The following table contains calculated minimum direct gaps for 6 crystals that contain chlorine. The calculations used PBEsol+D3(BJ) as implemented in Quantum ESPRESSO 7.5. These calculations used structures relaxed in advance with PBE+D3(BJ). The mean atomic mass is not a result of the calculations. It follows from the chemical formula.

```
crystal,mean atomic mass (u),minimum direct gap (eV)
Ag4I3Cl (P3m1),105.95,0.982
CdCl2 (fluorite),61.10,2.307
CdCl2 (P-4m2),61.10,2.787
CdCl2 (CdI2 type),61.10,3.467
CdCl2 (R-3m),61.10,3.484
ZnCdCl4 (C2/m),53.27,3.681
```

The minimum direct gap tends to fall as the mean atomic mass rises across the table. The minimum direct gap is largest for ZnCdCl4, at 3.681 eV, and smallest for Ag4I3Cl, at 0.982 eV.